## Table: distance to the site's neighbours and substitution energy for lithium-doped crystals

The table lists 8 lithium-doped crystals. For each, the distance to the site's neighbours and substitution energy come from r2SCAN calculations run in the unnamed code.

```
crystal       crystal structure                      defect  mean distance to neighbours (Å)  substitution energy (eV)
Mg2Zn3CdO6                   Cm  Li-doped, cell of 36 atoms                            1.981                       3.5
Mg3Sc2Ru                 P4/mmm  Li-doped, cell of 54 atoms                            3.132                       0.0
Mg3Sb2                    P-3m1  Li-doped, cell of 45 atoms                            2.998                       0.2
SrTiO3                   I4/mcm  Li-doped, cell of 40 atoms                            2.049                      10.7
Bi2SeO2                  I4/mmm  Li-doped, cell of 25 atoms                            2.072                       0.1
Co                          hcp  Li-doped, cell of 36 atoms                            2.479                       0.9
MgAl2Cu                    Cmcm  Li-doped, cell of 48 atoms                            2.971                      -0.1
Mg2Zn2SiGeS8               C2/m  Li-doped, cell of 28 atoms                            2.512                       0.1
```

Li-doped SrTiO3 has the highest substitution energy in the table (10.7 eV). The lowest substitution energy belongs to Li-doped MgAl2Cu (-0.1 eV). In most cases, the crystal with the higher substitution energy has the smaller distance to the site's neighbours.

Compare Li-doped Mg3Sb2 with Li-doped Bi2SeO2: substitution energy 0.2 eV against 0.1 eV, distance to the site's neighbours 2.998 Å against 2.072 Å. The substitution energy of Li-doped Mg3Sb2 is higher, and still its distance to the site's neighbours is larger. For the 3 crystals that contain oxygen, the substitution energy averages 4.8 eV. The remaining crystals average 0.2 eV. The energies given are for neutral defects, and the atoms added or removed are exchanged with the pure elements.